**Crystals of space group I4mm, with density and mean nearest-neighbour distance**

Calculated density and mean nearest-neighbour distance are tabulated for 13 crystals of space group I4mm. Calculations were done with r2SCAN in the unnamed plane-wave code. The mean atomic mass column is fixed by composition and is not a result of the calculations.

```
crystal	density (g/cm³)	mean nearest-neighbour distance (Å)	mean atomic mass (u)
TaWGe	14.993	2.76	145.81
LaPd2AsP	8.153	2.58	91.53
BaPtSi3	7.017	2.65	83.33
ZrTiNbN3	6.974	2.14	45.67
BaSrRuO4	6.448	2.17	55.72
SrAuSi3	6.318	2.67	73.77
Zr3HfSi4Se2S2	6.036	2.64	65.55
HfTiGe2O6	5.871	1.95	46.76
Sr3ZrRuO7	5.576	2.15	47.26
TaSbO5	4.949	1.89	54.67
Cs2SnI5Br	4.524	3.11	122.10
BaMg3Nb2Al2O12	4.133	1.93	32.10
K2Na2IClO	2.515	2.51	43.22
```

- The largest mean nearest-neighbour distance is found for Cs2SnI5Br (3.11 Å), the smallest for TaSbO5 (1.89 Å).
- Where the mean nearest-neighbour distance is larger, the mean atomic mass is usually higher as well.
- Compare K2Na2IClO (mean nearest-neighbour distance 2.51 Å, mean atomic mass 43.22 u) with TaSbO5 (mean nearest-neighbour distance 1.89 Å, mean atomic mass 54.67 u). K2Na2IClO has the larger mean nearest-neighbour distance, yet the lower mean atomic mass.
- A further exception is found for SrAuSi3 and LaPd2AsP: SrAuSi3 has the larger mean nearest-neighbour distance (2.67 Å against 2.58 Å), yet its mean atomic mass is lower than that of LaPd2AsP (73.77 u against 91.53 u).